**A table of maximum atomic spin moment, distance to the site's neighbours and change in volume per atom for point defects in crystals that contain oxygen**

All values in the table are calculated results: the maximum atomic spin moment, distance to the site's neighbours and change in volume per atom of 11 point defects in crystals that contain oxygen, obtained with rVV10 in the unnamed code.

<table>
<tr><th>crystal</th><th>crystal structure</th><th>defect</th><th>max. spin moment of an atom (μB)</th><th>mean distance to neighbours (Å)</th><th>change in volume (%)</th></tr>
<tr><td>SrBi2O4</td><td>C2/m</td><td>Cd-doped, cell of 28 atoms</td><td>0.435</td><td>2.24</td><td>-1.1</td></tr>
<tr><td>CrO3</td><td>Ama2</td><td>16.7% N</td><td>0.433</td><td>1.63</td><td>-1.0</td></tr>
<tr><td>MnFeH4O4</td><td>P2/m</td><td>Cu-doped, cell of 40 atoms</td><td>4.177</td><td>2.23</td><td>-0.9</td></tr>
<tr><td>PbO</td><td>Pbcm</td><td>In-doped, cell of 32 atoms</td><td>0.089</td><td>2.27</td><td>-0.5</td></tr>
<tr><td>FeClO</td><td>P2/c</td><td>Se-doped, cell of 36 atoms</td><td>3.400</td><td>2.34</td><td>-0.1</td></tr>
<tr><td>HgO</td><td>Pnma</td><td>N-doped, cell of 32 atoms</td><td>0.586</td><td>2.08</td><td>0.3</td></tr>
<tr><td>PbSeO3</td><td>P2_1/m</td><td>Au-doped, cell of 30 atoms</td><td>0.436</td><td>2.83</td><td>0.3</td></tr>
<tr><td>Bi2S2O</td><td>P4/nmm</td><td>5% P</td><td>0.461</td><td>2.60</td><td>0.3</td></tr>
<tr><td>MoO3</td><td>P2_1/m</td><td>Bi-doped, cell of 32 atoms</td><td>0.772</td><td>2.08</td><td>1.4</td></tr>
<tr><td>CuSiO3</td><td>Pmma</td><td>Te-doped, cell of 40 atoms</td><td>0.580</td><td>2.06</td><td>5.8</td></tr>
<tr><td>WMo3O12</td><td>Pm</td><td>4.17% P</td><td>0.283</td><td>2.24</td><td>6.5</td></tr>
</table>

Looking at the distance to the site's neighbours, the two ends are Au-doped PbSeO3 (2.83 Å) and CrO3 with 16.7% N (1.63 Å). Comparing the maximum atomic spin moment with the distance to the site's neighbours does not show a clear pattern for these crystals. The maximum atomic spin moment is almost the same for Cd-doped SrBi2O4 (0.435 μB) and CrO3 with 16.7% N (0.433 μB), while the distance to the site's neighbours differs clearly: 2.24 Å against 1.63 Å.